# Calculated density and elastic constant C33 for crystals of space group R-3c

This table collects calculated density and elastic constant C33 for 8 crystals of space group R-3c. The method throughout is PET-OMat-S, and the program is UPET. Unlike the other columns, the mean atomic mass was not calculated but simply taken from the formula.

| crystal | mean atomic mass (u) | density (g/cm³) | C33 (GPa) |
|---|---|---|---|
| AlBO3 | 17.2 | 3.500 | 294.13 |
| VBO3 | 21.9 | 3.877 | 224.25 |
| GaBO3 | 25.7 | 4.779 | 248.65 |
| CrAl5 | 31.2 | 3.483 | 185.53 |
| Al5Cu | 33.1 | 3.515 | 102.89 |
| InBO3 | 34.7 | 5.291 | 175.67 |
| Al5Ru | 39.3 | 4.340 | 208.81 |
| LuBO3 | 46.8 | 6.856 | 174.46 |

The elastic constant C33 ranges from 102.89 GPa for Al5Cu to 294.13 GPa for AlBO3. As a rule, crystals with a higher elastic constant C33 have a lower mean atomic mass, though the tendency is not strict. Compare Al5Ru with Al5Cu: the elastic constant C33 of Al5Ru is higher (208.81 GPa against 102.89 GPa), while its mean atomic mass is higher (39.3 u against 33.1 u). This runs against the tendency. A similar elastic constant C33 does not guarantee a similar mean atomic mass. For InBO3 and LuBO3 the elastic constant C33 is 175.67 GPa and 174.46 GPa, while the mean atomic mass is 34.7 u and 46.8 u. Consider AlBO3 294.13 GPa, GaBO3 248.65 GPa, InBO3 175.67 GPa. Here one element moves down its group while the rest stay the same, and the elastic constant C33 decreases each time.